## Calculated density and volume per atom of crystals with the rock-salt structure

Calculations with RPBE+D4 in the unnamed code were carried out for 9 crystals with the rock-salt structure. The resulting density and volume per atom are summarized in the table. The mean atomic mass listed in the table is obtained from the formula alone, not from the calculations.

```
crystal,density (g/cm³),mean atomic mass (u),volume per atom (Å³)
GaN,7.53,42,9.23
SrO,4.91,52,17.53
YSb,6.08,105,28.79
BaO,5.88,77,21.65
SnSe,6.25,99,26.28
SnSb,7.17,120,27.85
MgO,3.53,20,9.47
CaO,3.31,28,14.06
KI,2.98,83,46.24
```

A broad positive relation between mean atomic mass and volume per atom is seen: the crystals with a higher mean atomic mass mostly show a larger volume per atom. One deviation is seen for SnSb compared with KI: the mean atomic mass is higher for SnSb (120 u) than for KI (83 u), whereas the volume per atom of SnSb (27.85 Å³) is smaller than that of KI (46.24 Å³). A mean volume per atom of 15.68 Å³ is obtained for the 4 crystals that contain oxygen, and one of 27.68 Å³ for the rest. Values of the volume per atom range from 9.23 Å³ for GaN to 46.24 Å³ for KI.